Films with (100) faces that contain selenium: mean nearest-neighbour distance and surface energy

The values in the table come from SevenNet-0 calculations in SevenNet 0.13.0 and give the mean nearest-neighbour distance and surface energy of 8 films with (100) faces that contain selenium.

| crystal | crystal structure | film | mean nearest-neighbour distance (Å) | surface energy (J/m²) |
|---|---|---|---|---|
| KNi2Se2(100) | I4/mmm | 7.7 Å | 2.525 | 0.1 |
| NaBiSeS(100) | Pmn2_1 | 8.4 Å | 2.816 | 0.2 |
| Zn2CdSeS2(100) | Imm2 | 8.0 Å | 2.376 | 0.3 |
| CuBiSeO(100) | P4/nmm | 9.7 Å | 2.326 | 0.4 |
| Ag2HgGeSe4(100) | I-42m | 14.7 Å | 2.491 | 0.3 |
| AgTe2Se(100) | I4/mmm | 8.8 Å | 2.816 | 0.1 |
| SnPbSe2(100) | P4/nmm | 4.3 Å | 2.821 | 0.1 |
| Cu3Se2(100) | P-42_1m | 9.6 Å | 2.378 | 0.8 |

The table shows a general tendency for the mean nearest-neighbour distance to decrease as the surface energy increases, although not in every case. An exception is NaBiSeS(100): its surface energy of 0.2 J/m² is higher than that of KNi2Se2(100) (0.1 J/m²), while its mean nearest-neighbour distance of 2.816 Å is larger than that of KNi2Se2(100) (2.525 Å).